# Crystals of space group P4/mmm, calculated Debye temperature, Poisson's ratio, bulk modulus and longitudinal speed of sound

The table lists Debye temperature, Poisson's ratio, bulk modulus and longitudinal speed of sound for 9 crystals of space group P4/mmm, calculated with SevenNet-0 in SevenNet.

| crystal | elastic Debye temperature (K) | Poisson's ratio | bulk modulus (GPa) | longitudinal speed of sound (km/s) |
|---|---|---|---|---|
| BaSn2PbO6 | 430.06 | 0.27 | 143.1 | 5.6 |
| HfGeN2 | 388.30 | 0.36 | 229.7 | 5.7 |
| TiAl | 337.46 | 0.40 | 112.2 | 6.2 |
| Zr2Hf2O | 300.25 | 0.34 | 155.4 | 4.8 |
| NbCo2Pt | 288.85 | 0.38 | 195.5 | 4.6 |
| AlRu2Mo | 278.60 | 0.43 | 263.7 | 5.8 |
| SrEuSe2 | 220.66 | 0.27 | 42.6 | 3.7 |
| Cd2TeSe | 190.40 | 0.34 | 53.9 | 3.4 |
| NaInSe | 137.94 | 0.24 | 10.3 | 2.3 |

Crystals with a higher bulk modulus mostly have a higher Poisson's ratio. The trend does not hold for BaSn2PbO6 and Cd2TeSe. With 143.1 GPa against 53.9 GPa, the bulk modulus of BaSn2PbO6 is higher, while its Poisson's ratio, 0.27 against 0.34, is lower. The tendency also fails for HfGeN2 and TiAl. With bulk modulus values of 229.7 GPa and 112.2 GPa, HfGeN2 has the higher bulk modulus, yet its Poisson's ratio, 0.36, is lower than that of TiAl, 0.40. AlRu2Mo has the highest bulk modulus in the table, 263.7 GPa. The lowest bulk modulus, 10.3 GPa, belongs to NaInSe. Separating the 3 crystals that contain selenium gives a mean bulk modulus of 35.6 GPa for them and 183.3 GPa for the rest.